Using the unnamed code at the r2SCAN+SOC level, we obtain the substitution energy and density of states near the Fermi level for 7 point defects in crystals that contain carbon. The table below summarizes them.

```
crystal    crystal structure                      defect  substitution energy (eV)  DOS within 0.4 eV of the Fermi level (states/eV per atom)
HfC                rock salt  Na-doped, cell of 32 atoms                      7.23                                                      0.238
YC2                   I4/mmm  Lu-doped, cell of 24 atoms                      0.22                                                      0.247
Zr2NbC2N               P-3m1  Ta-doped, cell of 24 atoms                     −0.12                                                      0.252
Zr2TaSiC4               P3m1   P-doped, cell of 32 atoms                      1.51                                                      0.337
Nb2GaC              P6_3/mmc  Sn-doped, cell of 32 atoms                      0.48                                                      0.400
GaMo2C              P6_3/mmc   V-doped, cell of 32 atoms                     −0.99                                                      0.564
Sc2C               CdI2 type  Na-doped, cell of 27 atoms                      2.37                                                      0.671
```

Among these crystals, Na-doped Sc2C has the highest density of states near the Fermi level, 0.671 states/eV per atom, and Na-doped HfC the lowest, 0.238 states/eV per atom. Knowing the substitution energy of a crystal in this table tells little about its density of states near the Fermi level. All defects here carry no charge. Their energies assume that atoms are exchanged with the pure elements.